Band gaps across crystals that contain sulfur

For 7 crystals that contain sulfur, the band gaps below were calculated with r2SCAN in the unnamed plane-wave code. Structure relaxation was done separately, with PBEsol. The mean atomic mass is not a calculated result but follows from the formula.

<table>
<tr><th>crystal</th><th>mean atomic mass (u)</th><th>band gap (eV)</th></tr>
<tr><td>SrRuS3 (Imma)</td><td>57</td><td>0.0</td></tr>
<tr><td>Pb4Te2SeS (P2/m)</td><td>149</td><td>0.7</td></tr>
<tr><td>InBiS3 (R3c)</td><td>84</td><td>1.6</td></tr>
<tr><td>Al3In9S14 (Pm)</td><td>60</td><td>0.0</td></tr>
<tr><td>Ag2P2Te3S3 (Cm)</td><td>76</td><td>0.4</td></tr>
<tr><td>Sr3Nb2S7 (C2/m)</td><td>56</td><td>0.0</td></tr>
<tr><td>CsAg3S2 (C2/m)</td><td>87</td><td>0.8</td></tr>
</table>

Band gap and mean atomic mass mostly rise together here. One exception: InBiS3 has a larger band gap than Pb4Te2SeS (1.6 eV against 0.7 eV), while its mean atomic mass is lower (84 u against 149 u).